Given: the density of states near the Fermi level, net spin moment per atom and mean nearest-neighbour distance of 11 films with (110) faces, as calculated with PBEsol in GPAW 26.7.0.

```json
[
  {"crystal": "Mn3Cd2Te5(110)", "crystal structure": "–", "film": "10 Å, Cd at the surface", "DOS within 0.2 eV of the Fermi level (states/eV per atom)": 0.55, "net moment per atom (μB)": 1.253, "mean nearest-neighbour distance (Å)": 2.76},
  {"crystal": "FeCo(110)", "crystal structure": "CsCl type", "film": "9.9 Å", "DOS within 0.2 eV of the Fermi level (states/eV per atom)": 0.66, "net moment per atom (μB)": 2.242, "mean nearest-neighbour distance (Å)": 2.40},
  {"crystal": "CoSi(110)", "crystal structure": "CsCl type", "film": "7.8 Å", "DOS within 0.2 eV of the Fermi level (states/eV per atom)": 0.67, "net moment per atom (μB)": 0.087, "mean nearest-neighbour distance (Å)": 2.33},
  {"crystal": "MnTe(110)", "crystal structure": "–", "film": "10 Å, Mn at the surface", "DOS within 0.2 eV of the Fermi level (states/eV per atom)": 0.78, "net moment per atom (μB)": 2.158, "mean nearest-neighbour distance (Å)": 2.72},
  {"crystal": "HfCo(110)", "crystal structure": "CsCl type", "film": "13.2 Å", "DOS within 0.2 eV of the Fermi level (states/eV per atom)": 0.79, "net moment per atom (μB)": 0.153, "mean nearest-neighbour distance (Å)": 2.62},
  {"crystal": "CoAg(110)", "crystal structure": "P4/nmm", "film": "3.9 Å", "DOS within 0.2 eV of the Fermi level (states/eV per atom)": 0.91, "net moment per atom (μB)": 0.935, "mean nearest-neighbour distance (Å)": 2.45},
  {"crystal": "GaFe3(110)", "crystal structure": "–", "film": "8 Å, Fe at the surface", "DOS within 0.2 eV of the Fermi level (states/eV per atom)": 0.95, "net moment per atom (μB)": 1.669, "mean nearest-neighbour distance (Å)": 2.43},
  {"crystal": "TiCu2Au(110)", "crystal structure": "P4/mmm", "film": "4.5 Å", "DOS within 0.2 eV of the Fermi level (states/eV per atom)": 0.95, "net moment per atom (μB)": 0.096, "mean nearest-neighbour distance (Å)": 2.55},
  {"crystal": "MnRh(110)", "crystal structure": "CsCl type", "film": "10.6 Å", "DOS within 0.2 eV of the Fermi level (states/eV per atom)": 1.09, "net moment per atom (μB)": 2.019, "mean nearest-neighbour distance (Å)": 2.55},
  {"crystal": "Ti5Al3Cu2(110)", "crystal structure": "–", "film": "10 Å, Cu at the surface", "DOS within 0.2 eV of the Fermi level (states/eV per atom)": 1.11, "net moment per atom (μB)": 0.275, "mean nearest-neighbour distance (Å)": 2.66},
  {"crystal": "Ni(110)", "crystal structure": "fcc", "film": "7.3 Å", "DOS within 0.2 eV of the Fermi level (states/eV per atom)": 1.75, "net moment per atom (μB)": 0.671, "mean nearest-neighbour distance (Å)": 2.37}
]
```

The net spin moment per atom ranges from 0.087 μB for CoSi(110) to 2.242 μB for FeCo(110). Across this table, net spin moment per atom and density of states near the Fermi level vary without a clear connection. Those that contain manganese, 3 in all, average 1.810 μB in net spin moment per atom. The remaining crystals average 0.766 μB.